Tabulated mean nearest-neighbour distance, Young's modulus and density of crystals of two elements

The table below lists the mean nearest-neighbour distance, Young's modulus and density of 9 crystals of two elements, as calculated with PET-OMat-S in UPET.

| crystal | structure | mean nearest-neighbour distance (Å) | Young's modulus (GPa) | density (g/cm³) |
|---|---|---|---|---|
| YPt2 | cubic Laves | 2.87 | 175.2 | 14.0 |
| ZrPd5 | F-43m | 2.75 | 158.4 | 10.4 |
| CrPt5 | Cmmm | 2.72 | 210.5 | 18.9 |
| Ni2Pd | C2/c | 2.54 | 176.3 | 10.0 |
| PtSi4 | P4/nbm | 2.52 | 108.6 | 6.6 |
| V2Se5 | Pbam | 2.39 | 65.3 | 4.9 |
| ZnS | P4_2/mnm | 2.33 | 73.6 | 3.8 |
| WB | I4_1/amd | 2.11 | 441.9 | 15.4 |
| ZrO2 | I4/m | 2.00 | 103.2 | 4.6 |

In general, crystals with a higher density also have a higher Young's modulus, although the relation is not strict. The tendency is not followed by YPt2 and Ni2Pd. Here YPt2 has the higher density, 14.0 g/cm³ compared with 10.0 g/cm³, while its Young's modulus of 175.2 GPa is lower than the value of 176.3 GPa for Ni2Pd. The highest Young's modulus in the table belongs to WB (441.9 GPa). The lowest belongs to V2Se5 (65.3 GPa).